Results of a calculation of band gaps for crystals that contain magnesium

The following table gives calculated values of band gaps for 11 crystals that contain magnesium. The calculations were carried out in GPAW at the WC level. The structures used here were not relaxed in the present calculations but had previously been relaxed with PBEsol. The mean atomic mass in the table is not a result of the calculations but follows directly from the chemical formula.

| crystal | mean atomic mass (u) | band gap (eV) |
|---|---|---|
| Mg3ZnF8 (Immm) | 24.2 | 5.42 |
| Mg3Zn4CdO8 (Pm) | 35.9 | 0.86 |
| MgGa3InCdO8 (R3m) | 42.0 | 1.90 |
| Mg4Si2GeSnN8 (P1) | 28.5 | 2.78 |
| MgTi4ZnS8 (F-43m) | 38.4 | 0.00 |
| MgGeN2 (Pna2_1) | 31.2 | 2.79 |
| MgMn4S6 (R-3) | 39.7 | 0.00 |
| Mg3FeS8 (R-3) | 32.1 | 0.25 |
| MgMnTe2 (P-3m1) | 83.6 | 0.00 |
| CaMgC2O6 (R-3) | 18.4 | 5.08 |
| NaMgF3 (Pnma) | 20.9 | 6.97 |

On the whole, the band gap is smaller where the mean atomic mass is higher, even if not every pair of crystals follows this pattern. An exception to the trend appears when MgGa3InCdO8 is compared with MgTi4ZnS8. The mean atomic mass of MgGa3InCdO8, 42.0 u, is higher than that of MgTi4ZnS8, 38.4 u, and still its band gap is larger, 1.90 eV against 0.00 eV.